# Computed effective hole mass, volume per atom, minimum direct gap and density across crystals that contain gallium

The table below lists the effective hole mass, volume per atom, minimum direct gap and density of 12 crystals that contain gallium, all calculated with PBE in VASP 6.6.1.

| crystal | structure | hole mass (mₑ) | volume per atom (Å³) | minimum direct gap (eV) | density (g/cm³) |
|---|---|---|---|---|---|
| AlGa2P3 | P6_3mc | 0.289 | 20.9 | 1.54 | 3.439 |
| AlGa3P4 | R3m | 0.255 | 20.8 | 1.67 | 3.584 |
| Sc5GaN6 | Cm | 0.379 | 13.3 | 1.53 | 3.947 |
| Ga2AsP | Pmn2_1 | 0.124 | 22.2 | 0.76 | 4.582 |
| GaAlSb2 | Pmc2_1 | 0.083 | 30.1 | 0.35 | 4.692 |
| ScGaO3 | R-3 | 1.562 | 11.0 | 4.28 | 4.902 |
| ScGa2In3N6 | P3m1 | 0.283 | 14.4 | 0.44 | 5.884 |
| GaN | wurtzite | 0.381 | 11.8 | 1.71 | 5.909 |
| Sc2AlGaIn2N6 | Pm | 0.669 | 11.3 | 1.71 | 6.151 |
| Ga3In3WO12 | R3 | 4.397 | 11.8 | 2.09 | 6.878 |
| GaBiO3 | P6_3/mmc | 1.314 | 14.0 | 1.78 | 7.776 |
| CeGa2PbO6 | R32 | 1.861 | 12.1 | 0.50 | 7.989 |

On the whole, a larger effective hole mass goes with a smaller volume per atom in this table. CeGa2PbO6 and Sc2AlGaIn2N6 run against this tendency: the effective hole mass of CeGa2PbO6 is larger (1.861 mₑ against 0.669 mₑ), yet its volume per atom is larger (12.1 Å³ against 11.3 Å³). Another counterexample is provided by Ga3In3WO12 and ScGaO3. With 4.397 mₑ, Ga3In3WO12 has a larger effective hole mass than ScGaO3, which has 1.562 mₑ, but the volume per atom of Ga3In3WO12, 11.8 Å³, is larger than that of ScGaO3, 11.0 Å³.